The table below lists the lattice parameter b and bulk modulus of 8 crystals of space group P2/m that contain arsenic, all calculated with PET-OMat-S in UPET.

\begin{tabular}{lrr}
\hline
crystal & b (Å) & bulk modulus (GPa) \\
\hline
CrMoAs4 & 3.09 & 115 \\
NbMoAs4 & 3.38 & 118 \\
Cr3CoAs4 & 3.62 & 95 \\
Cr3FeAs4 & 3.63 & 98 \\
Cr3RuAs4 & 3.69 & 108 \\
NaScZn4As4 & 4.13 & 59 \\
BaNiPdAs2 & 4.31 & 50 \\
RbMg4ScAs4 & 4.37 & 47 \\
\hline
\end{tabular}

Of all the crystals in the table, NbMoAs4 has the highest bulk modulus at 118 GPa, while RbMg4ScAs4 has the lowest bulk modulus at 47 GPa. A larger lattice parameter b mostly goes with a lower bulk modulus in this table, although the trend is not strict. Not all crystals follow this pattern. The lattice parameter b is larger for Cr3RuAs4 (3.69 Å) than for Cr3CoAs4 (3.62 Å), whereas the bulk modulus of Cr3RuAs4 (108 GPa) is higher than that of Cr3CoAs4 (95 GPa). The mean bulk modulus is 104 GPa among the 4 crystals that contain chromium, compared with 68 GPa among the rest.